We calculated the gap between filled and empty levels and substitution energy of 13 beryllium-doped crystals with PBEsol, using VASP, and collect the results in the table below.

```json
[
  {"crystal": "CdS", "crystal structure": "zinc blende", "defect": "Be-doped, cell of 32 atoms", "gap between filled and empty levels (eV)": 1.152, "substitution energy (eV)": -0.549},
  {"crystal": "ZnS", "crystal structure": "P6_3mc", "defect": "Be-doped, cell of 36 atoms", "gap between filled and empty levels (eV)": 2.223, "substitution energy (eV)": -0.403},
  {"crystal": "Cu2ZnSnS4", "crystal structure": "I-42m", "defect": "Be-doped, cell of 32 atoms", "gap between filled and empty levels (eV)": 0.000, "substitution energy (eV)": -0.304},
  {"crystal": "AlGa3Sb2As2", "crystal structure": "P-4m2", "defect": "Be-doped, cell of 32 atoms", "gap between filled and empty levels (eV)": 0.000, "substitution energy (eV)": 0.462},
  {"crystal": "PbSe", "crystal structure": "rock salt", "defect": "Be-doped, cell of 32 atoms", "gap between filled and empty levels (eV)": 0.277, "substitution energy (eV)": 0.566},
  {"crystal": "MgGeAs2", "crystal structure": "I-42d", "defect": "Be-doped, cell of 40 atoms", "gap between filled and empty levels (eV)": 0.701, "substitution energy (eV)": 0.776},
  {"crystal": "GaAl3As4", "crystal structure": "P-43m", "defect": "Be-doped, cell of 32 atoms", "gap between filled and empty levels (eV)": 0.000, "substitution energy (eV)": 0.859},
  {"crystal": "B3AsP2", "crystal structure": "Pmm2", "defect": "Be-doped, cell of 24 atoms", "gap between filled and empty levels (eV)": 0.000, "substitution energy (eV)": 1.010},
  {"crystal": "Mg2CdSeS2", "crystal structure": "Cmc2_1", "defect": "Be-doped, cell of 36 atoms", "gap between filled and empty levels (eV)": 2.263, "substitution energy (eV)": 1.091},
  {"crystal": "SnS2", "crystal structure": "I4_1/amd", "defect": "Be-doped, cell of 24 atoms", "gap between filled and empty levels (eV)": 0.000, "substitution energy (eV)": 1.403},
  {"crystal": "MgO2", "crystal structure": "Pa-3", "defect": "Be-doped, cell of 48 atoms", "gap between filled and empty levels (eV)": 3.837, "substitution energy (eV)": 1.435},
  {"crystal": "Mg2Cd4TeSe5", "crystal structure": "P3m1", "defect": "Be-doped, cell of 48 atoms", "gap between filled and empty levels (eV)": 0.264, "substitution energy (eV)": 1.534},
  {"crystal": "BaSi2", "crystal structure": "Pnma", "defect": "Be-doped, cell of 24 atoms", "gap between filled and empty levels (eV)": 0.070, "substitution energy (eV)": 1.943}
]
```

We find no evident connection between the substitution energy and the gap between filled and empty levels for this set of crystals. The mean gap between filled and empty levels is 1.766 eV among the 4 crystals that contain magnesium and 0.414 eV among the remaining ones. All defects considered are neutral, with energies given for atoms exchanged with the pure elements.